This table lists 7 crystals of three elements. For each one it gives the density and bulk modulus. All values were calculated with PET-OMat-S+D3(BJ) in UPET.

| crystal | structure | density (g/cm³) | bulk modulus (GPa) |
|---|---|---|---|
| Zn2SeS | P-4m2 | 4.775 | 69 |
| LaScSe3 | Pnma | 5.580 | 64 |
| In3AsP2 | Cm | 5.020 | 61 |
| Cd2SeS | P-4m2 | 5.183 | 54 |
| ZrHfSe4 | P2/m | 6.663 | 41 |
| BiSbSe3 | Cm | 6.885 | 37 |
| K8Se3S | Pm-3m | 2.249 | 17 |

The bulk modulus runs from 17 GPa for K8Se3S up to 69 GPa for Zn2SeS. What about the density and the bulk modulus? In this table I don't see a clear link between them.